Young's modulus and volume per atom of crystals that contain nickel

All values below are calculated results, not measurements: Young's modulus and volume per atom of 16 crystals that contain nickel, obtained with MACE-MPA-0 using MACE.

| crystal | Young's modulus (GPa) | volume per atom (Å³) |
|---|---|---|
| NiCuAgSn (Pmn2_1) | 68.20 | 15.393 |
| NiAuSnSb (P3m1) | 83.82 | 20.665 |
| Ni2PdSi6 (I4/mmm) | 84.07 | 14.450 |
| Ni3Cu3Sn2 (Pmm2) | 126.15 | 13.595 |
| Al3Ni2Cu (Pm) | 138.61 | 12.905 |
| MnZn4Ni3 (P4/mmm) | 146.56 | 12.442 |
| NiPdIr2Ge4 (Pm) | 150.18 | 15.493 |
| NiPt3Si2Ge2 (Pm) | 152.64 | 15.247 |
| Co2Ni3Si10 (R-3m) | 162.37 | 13.242 |
| TiNiSi (P4/nmm) | 191.32 | 13.426 |
| Fe3CoNi6Pt2 (Pm) | 230.07 | 12.098 |
| CrFeCoNi (Pmm2) | 233.52 | 11.154 |
| Nb3Ni8 (C2/m) | 243.53 | 12.773 |
| CrNi6Mo (Pmm2) | 246.54 | 11.594 |
| MnFe2Co2Ni7 (P2/m) | 253.73 | 11.258 |
| CoNi2Pt (P2/m) | 270.89 | 12.381 |

Volume per atom ranges from 11.154 Å³ for CrFeCoNi to 20.665 Å³ for NiAuSnSb. Sorting by Young's modulus roughly reverses the order by volume per atom, with a higher Young's modulus usually meaning a smaller volume per atom. TiNiSi goes against this: its Young's modulus is higher than that of MnZn4Ni3 (191.32 GPa against 146.56 GPa), yet its volume per atom is larger (13.426 Å³ against 12.442 Å³). A further exception is CoNi2Pt against CrFeCoNi. CoNi2Pt has 270.89 GPa for Young's modulus and CrFeCoNi has 233.52 GPa, so CoNi2Pt has the higher Young's modulus, while the volume per atom of CoNi2Pt (12.381 Å³) is larger than that of CrFeCoNi (11.154 Å³). The Young's modulus of NiAuSnSb (83.82 GPa) is close to that of Ni2PdSi6 (84.07 GPa). Their volume per atom values, 20.665 Å³ and 14.450 Å³, are not. The 3 crystals that contain tin have a mean volume per atom of 16.551 Å³, the rest a mean of 12.959 Å³.

These results don't establish that all the crystals can be made. A few exist only on paper.